The mean nearest-neighbour distance and band gap of films with (11-20) faces that contain oxygen from calculation

Table 1 lists the mean nearest-neighbour distance and band gap of 12 films with (11-20) faces that contain oxygen. I calculated all values with r2SCAN in VASP.

\begin{tabular}{lrrrr}
\hline
crystal & crystal structure & film & mean nearest-neighbour distance (Å) & band gap (eV) \\
\hline
TiSbO3(11-20) & R3m & 8.5 Å & 1.9158 & 0.00 \\
CoPtO2(11-20) & R-3m & 8.4 Å & 1.9078 & 0.00 \\
CdO(11-20) & wurtzite & 7.3 Å & 2.1444 & 0.99 \\
GaAgO2(11-20) & R-3m & 9.0 Å & 1.9614 & 1.09 \\
ZnCdO2(11-20) & R3m & 6.9 Å & 1.9628 & 1.17 \\
SrGeTeO6(11-20) & P312 & 10.2 Å & 1.9270 & 2.32 \\
NaSbO3(11-20) & R-3 & 8.0 Å & 2.0119 & 2.51 \\
LaLuO3(11-20) & P3m1 & 7.5 Å & 2.1895 & 3.25 \\
KIO3(11-20) & R3m & 6.2 Å & 1.9874 & 3.94 \\
MgSiO3(11-20) & R3c & 7.3 Å & 1.7225 & 4.33 \\
YAlO3(11-20) & R-3c & 8.0 Å & 1.9270 & 4.63 \\
CsClO3(11-20) & R3m & 6.3 Å & 1.8110 & 6.03 \\
\hline
\end{tabular}

The mean nearest-neighbour distance ranges from 1.7225 Å for MgSiO3(11-20) to 2.1895 Å for LaLuO3(11-20). I see no systematic connection between the band gap and the mean nearest-neighbour distance in these data. With mean nearest-neighbour distances of 1.9158 Å and 1.9270 Å, TiSbO3(11-20) and YAlO3(11-20) are almost alike in this respect. Their band gaps, however, are distinctly different: 0.00 eV and 4.63 eV.